**Minimum direct gap, density and volume per atom for crystals that contain oxygen**

We calculated the minimum direct gap, density and volume per atom of 8 crystals that contain oxygen with optB86b-vdW+U, using VASP. The values are collected below.

| crystal | minimum direct gap (eV) | density (g/cm³) | volume per atom (Å³) |
|---|---|---|---|
| SiPb6O8 (F-43m) | 2.31 | 7.82 | 19.80 |
| GaCuO2 (P6_3/mmc) | 2.16 | 6.18 | 11.10 |
| MgZnO2 (P-3m1) | 3.22 | 5.51 | 9.17 |
| SiSn6O8 (F-43m) | 1.71 | 5.23 | 18.38 |
| InCuO2 (P6_3/mmc) | 1.14 | 6.29 | 13.89 |
| AlCuO2 (P6_3/mmc) | 3.22 | 5.07 | 10.04 |
| CuScO2 (P6_3/mmc) | 2.82 | 4.57 | 12.77 |
| CeO2 (fluorite) | 2.46 | 6.97 | 13.67 |

The minimum direct gap mostly runs against the volume per atom. A crystal whose volume per atom is larger usually has a smaller minimum direct gap. The tendency does not hold for SiPb6O8 and InCuO2. With a volume per atom of 19.80 Å³ against 13.89 Å³, SiPb6O8 still has a minimum direct gap of 2.31 eV, which is larger than the 1.14 eV of InCuO2. In the series AlCuO2 3.22 eV, GaCuO2 2.16 eV, InCuO2 1.14 eV, each step down the group gives a lower minimum direct gap.